We look at 16 crystals of space group R-3m. The table gives their Poisson's ratio, elastic constant C13 and volume per atom. The values were calculated in UPET with PET-OMAD-S.

| crystal | Poisson's ratio | C13 (GPa) | volume per atom (Å³) |
|---|---|---|---|
| Ag2Bi | 0.3827 | 67.41 | 21.5 |
| TaNbP2 | 0.3654 | 168.78 | 15.9 |
| Ba2CuBrO2 | 0.3636 | 29.97 | 25.5 |
| InSbS2 | 0.3469 | 45.39 | 23.6 |
| GaCuO2 | 0.3465 | 102.23 | 10.9 |
| In2TeC | 0.3367 | 54.39 | 19.9 |
| Al4CuIr | 0.3254 | 76.00 | 16.3 |
| Co4CuPt3O8 | 0.3186 | 171.03 | 9.9 |
| Hf2AgN3 | 0.3118 | 104.35 | 13.3 |
| Ba2NCl | 0.3026 | 28.32 | 27.0 |
| GaInN2 | 0.3014 | 99.22 | 11.0 |
| KPb3 | 0.2854 | 11.18 | 32.1 |
| CsBiTe2 | 0.2807 | 18.81 | 39.8 |
| YSc3Sb4 | 0.2683 | 50.79 | 25.5 |
| LiBiTe2 | 0.2633 | 20.72 | 28.4 |
| ZrTi6N7 | 0.2534 | 187.77 | 9.6 |

Crystals with a higher elastic constant C13 mostly have a smaller volume per atom. Not every pair follows the trend. Take TaNbP2 and GaCuO2, with an elastic constant C13 of 168.78 GPa and 102.23 GPa. The volume per atom values are 15.9 Å³ and 10.9 Å³. So the volume per atom of TaNbP2 is larger, against the trend. Of all the crystals, ZrTi6N7 has the highest elastic constant C13. It is 187.77 GPa. At the other end stands KPb3, with 11.18 GPa.